For 6 crystals that contain potassium, the table gives the maximum atomic spin moments that PBE calculations in PySCF yield. Before these calculations, the crystal structures were relaxed with PBEsol. The formula alone fixes the mean atomic mass, so this column does not depend on the calculations.

```
crystal    structure  max. spin moment of an atom (μB)  mean atomic mass (u)
KEuCu5Pd5       Cmm2                             6.947                 86.74
KEuPt2As2      P-3m1                             6.893                121.84
KEuAu2As2      P-3m1                             6.882                122.47
K2ReCl6        Fm-3m                             2.466                 53.01
RbKCrF6        F-43m                             1.993                 32.28
K2CrF6         Fm-3m                             1.991                 27.13
```

As a rule, the maximum atomic spin moment is larger where the mean atomic mass is higher. KEuAu2As2 runs against this tendency: its mean atomic mass is higher than that of KEuCu5Pd5 (122.47 u against 86.74 u), yet its maximum atomic spin moment is smaller (6.882 μB against 6.947 μB). The maximum atomic spin moment ranges from 1.991 μB for K2CrF6 to 6.947 μB for KEuCu5Pd5.